Listed are 9 crystals that contain sulfur and their minimum direct gap and effective electron mass. The calculations used LDA (VWN) and were carried out in FLEUR MaX-R8.1. Relaxation of the structures was done earlier, using r2SCAN+D3(BJ). No calculation lies behind the mean atomic mass. It follows directly from the formula.

\begin{tabular}{lrrrr}
\hline
crystal & structure & mean atomic mass (u) & minimum direct gap (eV) & electron mass (mₑ) \\
\hline
ZrS2 & CdI2 type & 51.78 & 1.386 & 0.586 \\
WMoSe2S2 & Cm & 83.64 & 1.320 & 0.570 \\
HfSnS4 & P3m1 & 70.91 & 1.629 & 0.554 \\
HfS2 & CdI2 type & 80.87 & 1.706 & 0.553 \\
HfPtS4 & P3m1 & 83.64 & 1.334 & 0.540 \\
Zr2HfSe3S3 & P3m1 & 77.11 & 1.138 & 0.538 \\
PtSnS4 & C2/m & 73.67 & 1.237 & 0.418 \\
CuBiSCl2 & Cmcm & 75.10 & 0.576 & 0.407 \\
As2S3 & Pnma & 49.20 & 1.054 & 0.349 \\
\hline
\end{tabular}

- Crystals with a larger minimum direct gap tend to have a larger effective electron mass as well.
- Compare HfS2 with ZrS2. With 1.706 eV against 1.386 eV, HfS2 has the larger minimum direct gap. Its effective electron mass, however, is smaller, at 0.553 mₑ against 0.586 mₑ.
- Among these crystals, HfS2 has the largest minimum direct gap (1.706 eV) and CuBiSCl2 the smallest minimum direct gap (0.576 eV).
- Taken as a group, the 4 crystals that contain hafnium have a mean minimum direct gap of 1.452 eV. The remaining crystals have a mean of 1.115 eV.